Crystals that contain caesium: minimum direct gaps

For 12 crystals that contain caesium I calculated the minimum direct gaps with PBE0@PBE, using GPAW, and collected the results below. Before these calculations, the structures had been relaxed with r2SCAN. No calculation is behind the mean atomic mass. It is read off the formula.

```json
[
  {"crystal": "Cs2SiF6", "structure": "Fm-3m", "mean atomic mass (u)": 45.32, "minimum direct gap (eV)": 10.2},
  {"crystal": "Cs2NaAlF6", "structure": "Fm-3m", "mean atomic mass (u)": 42.98, "minimum direct gap (eV)": 10.1},
  {"crystal": "Cs2LiLaCl6", "structure": "Fm-3m", "mean atomic mass (u)": 62.44, "minimum direct gap (eV)": 7.3},
  {"crystal": "CsCaBr3", "structure": "cubic perovskite", "mean atomic mass (u)": 82.54, "minimum direct gap (eV)": 6.6},
  {"crystal": "CsCaBr3", "structure": "P6_3/mmc", "mean atomic mass (u)": 82.54, "minimum direct gap (eV)": 6.4},
  {"crystal": "Cs2CdSe2O6", "structure": "R-3m", "mean atomic mass (u)": 57.47, "minimum direct gap (eV)": 6.2},
  {"crystal": "Cs3LuBr6", "structure": "Fm-3m", "mean atomic mass (u)": 105.31, "minimum direct gap (eV)": 6.0},
  {"crystal": "Cs2GeSnCl6", "structure": "Pm", "mean atomic mass (u)": 66.99, "minimum direct gap (eV)": 5.2},
  {"crystal": "CsCdBr3", "structure": "P6_3/mmc", "mean atomic mass (u)": 97.01, "minimum direct gap (eV)": 4.8},
  {"crystal": "Cs2InAgCl6", "structure": "Fm-3m", "mean atomic mass (u)": 70.12, "minimum direct gap (eV)": 3.2},
  {"crystal": "Cs2TeI6", "structure": "Fm-3m", "mean atomic mass (u)": 128.31, "minimum direct gap (eV)": 2.9},
  {"crystal": "CsAuBr3", "structure": "I4/mmm", "mean atomic mass (u)": 113.92, "minimum direct gap (eV)": 1.7}
]
```

The largest minimum direct gap belongs to Cs2SiF6 (10.2 eV), the smallest to CsAuBr3 (1.7 eV). Minimum direct gap and mean atomic mass tend to move in opposite directions here. The crystals with a larger minimum direct gap mostly show a lower mean atomic mass. Cs3LuBr6 and Cs2InAgCl6 go against this. Cs3LuBr6 has the larger minimum direct gap of the two (6.0 eV against 3.2 eV), yet its mean atomic mass is higher: 105.31 u against 70.12 u. CsCaBr3 (cubic perovskite) and Cs2GeSnCl6 are another exception: CsCaBr3 (cubic perovskite) has the larger minimum direct gap (6.6 eV against 5.2 eV), yet its mean atomic mass is higher (82.54 u against 66.99 u).